Computed maximum shift of a host atom and gap between filled and empty levels for a set of oxygen interstitials in crystals that contain oxygen

The 15 oxygen interstitials in crystals that contain oxygen below are listed with their maximum shift of a host atom and gap between filled and empty levels, computed by PBEsol in VASP 6.6.1.

\begin{tabular}{lrrrr}
\hline
crystal & crystal structure & defect & max. shift of a host atom (Å) & gap between filled and empty levels (eV) \\
\hline
Al2O3 & R-3c & O interstitial, cell of 41 atoms & 0.7 & 4.690 \\
ZrHfTiGeO8 & I-4 & O interstitial, cell of 25 atoms & 0.7 & 3.097 \\
AlGa3O6 & R3 & O interstitial, cell of 41 atoms & 0.7 & 2.765 \\
Hf4Si2GeSnO16 & P-4m2 & O interstitial, cell of 25 atoms & 0.8 & 2.618 \\
MgZnW2O8 & P2 & O interstitial, cell of 25 atoms & 0.6 & 2.606 \\
GeO2 & P4\_12\_12 & O interstitial, cell of 25 atoms & 0.6 & 2.433 \\
CaIn2O4 & spinel & O interstitial, cell of 29 atoms & 0.7 & 1.764 \\
MgGaInO4 & R3m & O interstitial, cell of 29 atoms & 0.8 & 1.508 \\
MgZn3O4 & P3m1 & O interstitial, cell of 33 atoms & 0.8 & 1.271 \\
NaAuO2 & Cmcm & O interstitial, cell of 33 atoms & 0.5 & 1.168 \\
MgZn2CdO4 & P3m1 & O interstitial, cell of 33 atoms & 1.0 & 0.588 \\
NiO & R-3m & O interstitial, cell of 29 atoms & 0.7 & 0.492 \\
ZnO & zinc blende & O interstitial, cell of 33 atoms & 0.7 & 0.457 \\
BaSrZrTiO6 & F-43m & O interstitial, cell of 31 atoms & 0.5 & 0.294 \\
Ca3SiO & Imma & O interstitial, cell of 31 atoms & 0.6 & 0.225 \\
\hline
\end{tabular}

No crystal in the table exceeds the O interstitial in Al2O3 in gap between filled and empty levels (4.690 eV), and none falls below the O interstitial in Ca3SiO (0.225 eV). The data show no systematic dependence of maximum shift of a host atom on gap between filled and empty levels.